### A look at density, band gap and volume per atom in crystals of three elements

For 9 crystals of three elements, we calculated the density, band gap and volume per atom with r2SCAN+D4, using VASP 6.6.1, and gathered the results in the table. Mean atomic masses need no calculations of this kind, since the formula fixes them.

\begin{tabular}{lrrrr}
\hline
crystal & mean atomic mass (u) & density (g/cm³) & band gap (eV) & volume per atom (Å³) \\
\hline
CsBiO3 (cubic perovskite) & 78.0 & 7.98 & 0.000 & 16.219 \\
GaBSb2 (P-4m2) & 81.0 & 5.86 & 0.000 & 22.951 \\
In3Sb2N (Immm) & 100.3 & 7.17 & 0.000 & 23.220 \\
BiSbTe3 (R3m) & 142.7 & 6.94 & 0.513 & 34.146 \\
InAlSb2 (P-4m2) & 96.3 & 5.02 & 1.006 & 31.869 \\
ZnCdTe2 (P-4m2) & 108.2 & 5.72 & 1.389 & 31.433 \\
AlGa2P3 (P3m1) & 43.2 & 3.57 & 1.856 & 20.118 \\
CdH2O2 (P-3m1) & 29.3 & 4.96 & 2.245 & 9.794 \\
LaClO (P4/nmm) & 63.5 & 5.44 & 4.571 & 19.381 \\
\hline
\end{tabular}

Of all the crystals here, CsBiO3 has the highest density (7.98 g/cm³) and AlGa2P3 the lowest (3.57 g/cm³). A larger band gap mostly comes with a lower density. LaClO and AlGa2P3 go against this trend. LaClO has the larger band gap (4.571 eV against 1.856 eV), yet its density is higher, at 5.44 g/cm³ against 3.57 g/cm³.